Here we have 9 sheets that contain oxygen. For each one the table gives the minimum direct gap and mean nearest-neighbour distance. These are calculated values, from PBE+D3(BJ) runs in Quantum ESPRESSO.

| crystal | form | minimum direct gap (eV) | mean nearest-neighbour distance (Å) |
|---|---|---|---|
| AgNO2 | 2 layers | 1.7 | 1.4693 |
| PbO | 3 layers | 2.4 | 2.2525 |
| CdBiClO2 | single layer | 3.2 | 2.2315 |
| BiClO | single layer | 3.5 | 2.5716 |
| In2BrClO2 | 2 layers | 2.2 | 2.3023 |
| Si2CO2 | 2 layers | 2.7 | 1.7163 |
| SnO2 | turned 180°, O over O | 2.9 | 2.1153 |
| AlClO | 3 layers | 6.0 | 2.0173 |
| InClO | 2 layers | 2.8 | 2.2786 |

Start with the extremes. AlClO has the largest minimum direct gap in the table, at 6.0 eV. AgNO2 has the smallest, at 1.7 eV. Now compare minimum direct gap and mean nearest-neighbour distance. In this table there is no clear relation between them.